**Elastic constant C33, mean nearest-neighbour distance, elastic constant C11 and density of crystals of space group P3m1, calculated values**

For 7 crystals of space group P3m1, the elastic constant C33, mean nearest-neighbour distance, elastic constant C11 and density were computed with MACE-MPA-0 in MACE. The table shows them.

```
crystal	C33 (GPa)	mean nearest-neighbour distance (Å)	C11 (GPa)	density (g/cm³)
Sr3SiS	29.18	3.0464	33	2.99
CoRh7Ru6	498.24	2.6456	569	11.93
Mg6TeSe4S	69.28	2.5877	69	3.12
CoRhRu	475.43	2.5831	504	11.03
V2Ni6Si3Ge	208.21	2.3985	264	7.19
In3AsPN	137.79	2.3936	110	5.44
ScAlInN3	395.06	2.1876	376	5.76
```

CoRh7Ru6 has the highest elastic constant C33 in the table (498.24 GPa). The lowest elastic constant C33 belongs to Sr3SiS (29.18 GPa). There is no exception here: the order by elastic constant C33 matches the order by elastic constant C11 throughout.